The table lists the density, band gap, width of the top valence band and shortest interatomic distance of 7 crystals of two elements. All values were calculated with PBEsol in the unnamed plane-wave code. The band gaps here come from PBEsol. Such band gaps are usually smaller than measured ones.

```
crystal	structure	density (g/cm³)	band gap (eV)	top valence band width (eV)	shortest distance (Å)
MgF2	Pa-3	3.40	6.82	0.50	2.023
BaO	zinc blende	5.06	2.27	1.30	2.538
LuN	zinc blende	9.62	2.16	1.50	2.196
TlCl	rock salt	6.27	2.09	2.62	3.167
GaN	zinc blende	6.11	1.70	3.72	1.948
Na2S	P-3m1	1.99	1.30	1.61	2.694
GaS	P6_3/mmc	4.15	1.29	2.16	2.315
```

Crystals with a larger band gap mostly have a smaller width of the top valence band. The tendency does not hold for TlCl and Na2S. The band gap of TlCl is 2.09 eV, that of Na2S is 1.30 eV. The width of the top valence band of TlCl is 2.62 eV, that of Na2S is 1.61 eV, so it is larger for TlCl. GaN and GaS also depart from the tendency: GaN has the larger band gap (1.70 eV against 1.29 eV), yet its width of the top valence band is larger (3.72 eV against 2.16 eV). GaN has the largest width of the top valence band, with 3.72 eV. MgF2 has the smallest, with 0.50 eV.